**Single layers that contain oxygen: energy above the bulk, electron affinity and band gap**

This table lists the energy above the bulk, electron affinity and band gap of 7 single layers that contain oxygen. All values were calculated with rVV10 in the unnamed plane-wave code.

| crystal | energy above the bulk (J/m²) | electron affinity (eV) | band gap (eV) |
|---|---|---|---|
| PdN2O6 | 0.36 | 5.65 | 1.5 |
| NbBr2O | 0.30 | 5.00 | 0.8 |
| ZnMoO4 | 0.43 | 4.81 | 2.9 |
| ZnWO4 | 0.43 | 4.30 | 3.4 |
| Tl2O | 0.42 | 4.00 | 1.0 |
| SnO | 0.38 | 3.04 | 2.5 |
| MgH2O2 | 0.54 | 1.36 | 3.3 |

The energy above the bulk ranges from 0.30 J/m² for NbBr2O to 0.54 J/m² for MgH2O2. Across the table, a larger band gap tends to go with a higher energy above the bulk. PdN2O6 and Tl2O go against this tendency. PdN2O6 has the larger band gap of the two (1.5 eV against 1.0 eV), yet its energy above the bulk (0.36 J/m²) is lower than that of Tl2O (0.42 J/m²).